Magnesium interstitials, computed defect formation energy and maximum shift of a host atom

The following table contains the defect formation energy and maximum shift of a host atom of 7 magnesium interstitials. All values are calculated, using MACE-MPA-0+D3(BJ) in MACE.

\begin{tabular}{lrrrr}
\hline
crystal & crystal structure & defect & defect formation energy (eV) & max. shift of a host atom (Å) \\
\hline
Mg2AsI & P3m1 & Mg interstitial, cell of 37 atoms & 1.0 & 0.31 \\
MgZn3O4 & Amm2 & Mg interstitial, cell of 33 atoms & 0.0 & 1.29 \\
SrMg2Bi2 & P-3m1 & Mg interstitial, cell of 31 atoms & 0.6 & 0.15 \\
MgAl2Se2S2 & I4\_1md & Mg interstitial, cell of 29 atoms & 0.5 & 1.80 \\
MgZn2O3 & P3m1 & Mg interstitial, +0.75\% biaxial strain in the (0001) plane, cell of 25 atoms & 1.1 & 2.32 \\
Mg4HfN4 & P-43m & Mg interstitial, cell of 37 atoms & -1.7 & 2.36 \\
MgZn2Se3 & P3m1 & Mg interstitial, cell of 25 atoms & 1.3 & 2.80 \\
\hline
\end{tabular}

The maximum shift of a host atom and the defect formation energy do not appear to be related in any clear way here. Of the crystals in the table, 3 contain zinc. Their mean maximum shift of a host atom is 2.14 Å, while that of the other crystals is 1.16 Å. All defects are taken as neutral. Their energies are given for exchange of atoms with the pure elements.